**A table of computed density of states near the Fermi level and maximum atomic spin moment for point defects in crystals that contain manganese**

Computed values of the density of states near the Fermi level and maximum atomic spin moment are given for 13 point defects in crystals that contain manganese. We used PBEsol within Quantum ESPRESSO 7.5.

```
crystal    crystal structure                                       defect  DOS within 0.4 eV of the Fermi level (states/eV per atom)  max. spin moment of an atom (μB)
MnAu               CsCl type          Mn-on-Au antisite, cell of 32 atoms                                                       0.67                              3.77
MnPd               CsCl type                   Cu-doped, cell of 32 atoms                                                       0.61                              3.75
MnNi               CsCl type                                     6.25% Pt                                                       0.76                              3.35
MnFeNi5Pt             P4/mmm                                       20% Li                                                       0.73                              3.27
MnCo2Ge              Heusler                                        25% V                                                       0.52                              3.01
MnNi3             Cu3Au type                   Co-doped, cell of 32 atoms                                                       1.18                              2.98
Mn3CuAs2                P4mm                                        25% P                                                       0.62                              2.96
MnZn               CsCl type          Mn-on-Zn antisite, cell of 32 atoms                                                       0.68                              2.83
Mn6AlCuC2             P4/mmm                   Ti-doped, cell of 40 atoms                                                       0.86                              2.35
Mn3Fe5                 Im-3m  Fe vacancy (next to 8 Fe), cell of 31 atoms                                                       1.41                              2.04
MnAlGe                P4/nmm          Al-on-Mn antisite, cell of 24 atoms                                                       0.52                              1.99
NbMnSi                 P-62m                                     11.1% Ga                                                       0.77                              1.06
TaMnSi                 P-62m                   Ga-doped, cell of 27 atoms                                                       0.70                              0.93
```

In this set, the density of states near the Fermi level does not follow the maximum atomic spin moment in any clear way. The maximum atomic spin moment barely separates MnCo2Ge with 25% V (3.01 μB) from Co-doped MnNi3 (2.98 μB). The density of states near the Fermi level does, with 0.52 states/eV per atom against 1.18 states/eV per atom.